Computed electron affinity, band gap and ionisation energy for films that contain aluminium

The electron affinity, band gap and ionisation energy of 16 films that contain aluminium are listed in the table below. All values were calculated with HSEsol in VASP. The crystal structures had previously been relaxed with PBE.

```json
[
  {"crystal": "Al3As2P(11-20)", "crystal structure": "P3m1", "film": "6.0 Å", "electron affinity (eV)": 4.98, "band gap (eV)": 0.96, "ionisation energy (eV)": 5.9},
  {"crystal": "AlP(110)", "crystal structure": "zinc blende", "film": "5.8 Å", "electron affinity (eV)": 5.04, "band gap (eV)": 1.06, "ionisation energy (eV)": 6.1},
  {"crystal": "Sc2AlInN4(11-20)", "crystal structure": "P3m1", "film": "5.2 Å", "electron affinity (eV)": 2.95, "band gap (eV)": 2.16, "ionisation energy (eV)": 5.1},
  {"crystal": "Al2InAs3(010)", "crystal structure": "Imm2", "film": "18.7 Å", "electron affinity (eV)": 4.13, "band gap (eV)": 1.46, "ionisation energy (eV)": 5.6},
  {"crystal": "Al2S3(10-11)", "crystal structure": "R-3c", "film": "7.5 Å", "electron affinity (eV)": 3.93, "band gap (eV)": 3.61, "ionisation energy (eV)": 7.5},
  {"crystal": "AlGa2Sb3(100)", "crystal structure": "Imm2", "film": "4.4 Å", "electron affinity (eV)": 3.68, "band gap (eV)": 1.75, "ionisation energy (eV)": 5.4},
  {"crystal": "AlAs(110)", "crystal structure": "zinc blende", "film": "4.1 Å", "electron affinity (eV)": 3.53, "band gap (eV)": 2.63, "ionisation energy (eV)": 6.2},
  {"crystal": "Al2O3(10-11)", "crystal structure": "R-3c", "film": "4.0 Å", "electron affinity (eV)": 3.38, "band gap (eV)": 4.98, "ionisation energy (eV)": 8.4},
  {"crystal": "Al2AsP(11-20)", "crystal structure": "R3m", "film": "7.9 Å", "electron affinity (eV)": 4.12, "band gap (eV)": 1.91, "ionisation energy (eV)": 6.0},
  {"crystal": "GaAlAs2(11-20)", "crystal structure": "R3m", "film": "10.2 Å", "electron affinity (eV)": 4.22, "band gap (eV)": 1.40, "ionisation energy (eV)": 5.6},
  {"crystal": "Al5As3P2(11-20)", "crystal structure": "R3m", "film": "8.0 Å", "electron affinity (eV)": 4.12, "band gap (eV)": 1.88, "ionisation energy (eV)": 6.0},
  {"crystal": "AlB2N3(100)", "crystal structure": "Imm2", "film": "4.1 Å", "electron affinity (eV)": 3.96, "band gap (eV)": 2.44, "ionisation energy (eV)": 6.4},
  {"crystal": "Al2CS(11-20)", "crystal structure": "R3m", "film": "6.9 Å", "electron affinity (eV)": 3.50, "band gap (eV)": 1.88, "ionisation energy (eV)": 5.4},
  {"crystal": "AlGaSbAs(11-20)", "crystal structure": "P3m1", "film": "8.5 Å", "electron affinity (eV)": 3.79, "band gap (eV)": 1.73, "ionisation energy (eV)": 5.5},
  {"crystal": "AlIn2As3(11-20)", "crystal structure": "P3m1", "film": "8.5 Å", "electron affinity (eV)": 3.87, "band gap (eV)": 1.69, "ionisation energy (eV)": 5.6},
  {"crystal": "AlGa2As3(100)", "crystal structure": "I-4m2", "film": "10.2 Å", "electron affinity (eV)": 4.10, "band gap (eV)": 1.45, "ionisation energy (eV)": 5.5}
]
```

The electron affinity is largest for AlP(110) (5.04 eV) and smallest for Sc2AlInN4(11-20) (2.95 eV). Across the table, a larger electron affinity mostly coincides with a smaller band gap. An exception to this tendency is provided by Al2S3(10-11) and Al2CS(11-20): Al2S3(10-11) has the larger electron affinity of the two (3.93 eV against 3.50 eV), yet its band gap (3.61 eV) is larger than that of Al2CS(11-20) (1.88 eV).